**Computed maximum atomic spin moment and work function for single layers**

The table that follows gathers 10 single layers together with their maximum atomic spin moment and work function. The values are not measured but calculated, with PBEsol as implemented in GPAW 26.7.0.

| crystal | max. spin moment of an atom (μB) | work function (eV) |
|---|---|---|
| FeNiO4 | 1.9 | 7.3 |
| CrFeO4 | 1.9 | 7.0 |
| Ta2VS6 | 0.5 | 6.0 |
| VCrCl6 | 2.7 | 5.8 |
| Nb2CrS6 | 2.5 | 5.8 |
| Cr3CoS4Br4 | 2.7 | 5.7 |
| VSnSeS3 | 0.7 | 5.6 |
| CrNiS2Br2 | 2.6 | 5.6 |
| GaNiS2Br2 | 0.1 | 5.5 |
| MgFeBr3Cl | 3.4 | 5.1 |

Between maximum atomic spin moment and work function the table shows no evident connection. The work function ranges from 5.1 eV for MgFeBr3Cl to 7.3 eV for FeNiO4.